For 18 crystals that contain arsenic, the mean nearest-neighbour distances were calculated with PET-OMat-S using UPET, and the results are given below. The column of mean atomic mass is derived from the formula alone and involves no calculation.

```
crystal,mean nearest-neighbour distance (Å),mean atomic mass (u)
Al3GaAsP3 (Pmm2),2.40,39.81
Ga8AsN7 (P3m1),2.01,45.67
In2B2AsP3 (Pmm2),2.18,52.39
InBAsP (Pm),2.21,57.88
AlIn3AsN3 (Pm),2.12,61.05
MnCrNi2As2 (Pmm2),2.37,62.36
Ga4BAs5 (R3m),2.36,66.43
In5B2As3P4 (R3m),2.38,67.46
Ca6Ag6As5P (P-6),2.83,71.85
Zr4As4C (I4/mmm),2.53,75.18
CoAuAs2S2 (P2_1),2.36,78.31
Sr4As3 (I-43d),3.15,82.18
In2AsP (P2_13),2.60,83.88
BaGa2As2 (P2_1/c),2.69,85.32
Al2In2Sb3As (Pmm2),2.69,90.48
In2BSb2As (P3m1),2.48,93.15
In3SbAsP (P3m1),2.66,95.35
HfTiOs2As2 (Amm2),2.57,126.11
```

At 3.15 Å, the mean nearest-neighbour distance of Sr4As3 is the largest in the table. The smallest is that of Ga8AsN7, at 2.01 Å. A larger mean nearest-neighbour distance is, as a rule, accompanied by a higher mean atomic mass. Ca6Ag6As5P departs from this pattern relative to In2BSb2As. Its mean nearest-neighbour distance is larger, 2.83 Å against 2.48 Å, while its mean atomic mass is lower, 71.85 u against 93.15 u. Although their mean nearest-neighbour distances are close (2.60 Å for In2AsP, 2.57 Å for HfTiOs2As2), the mean atomic mass of In2AsP is 83.88 u and that of HfTiOs2As2 is 126.11 u.